We calculated the band gaps of 7 crystals that contain selenium. The method was HSE06, and the program was the unnamed code. All calculations start from structures that r2SCAN had already relaxed. The mean atomic mass is given for reference. It is obtained from the formula, not from the calculations.

```json
[
  {"crystal": "IrSe2", "structure": "rutile", "mean atomic mass (u)": 116.72, "band gap (eV)": 0.00},
  {"crystal": "Zn2SeS", "structure": "Cm", "mean atomic mass (u)": 60.45, "band gap (eV)": 2.89},
  {"crystal": "ZnSe", "structure": "rock salt", "mean atomic mass (u)": 72.18, "band gap (eV)": 0.00},
  {"crystal": "TiSe2", "structure": "rutile", "mean atomic mass (u)": 68.60, "band gap (eV)": 0.00},
  {"crystal": "Zn6SeS5", "structure": "P31m", "mean atomic mass (u)": 52.63, "band gap (eV)": 3.23},
  {"crystal": "Zn6Se5S", "structure": "P31m", "mean atomic mass (u)": 68.27, "band gap (eV)": 2.58},
  {"crystal": "ZnSe", "structure": "wurtzite", "mean atomic mass (u)": 72.18, "band gap (eV)": 2.46}
]
```

Compare TiSe2 and Zn6Se5S. Their mean atomic masses are 68.60 u and 68.27 u, nearly equal. Their band gaps are 0.00 eV and 2.58 eV, clearly different. The band gap generally decreases with increasing mean atomic mass. This holds for most, though not necessarily all, of the crystals. The trend does not hold for ZnSe (wurtzite) and TiSe2. ZnSe (wurtzite) has a higher mean atomic mass than TiSe2 (72.18 u and 68.60 u). Its band gap of 2.46 eV is still larger than the 0.00 eV of TiSe2. The mean band gap is 2.90 eV for the 3 crystals that contain sulfur. It is 0.61 eV for all other crystals listed.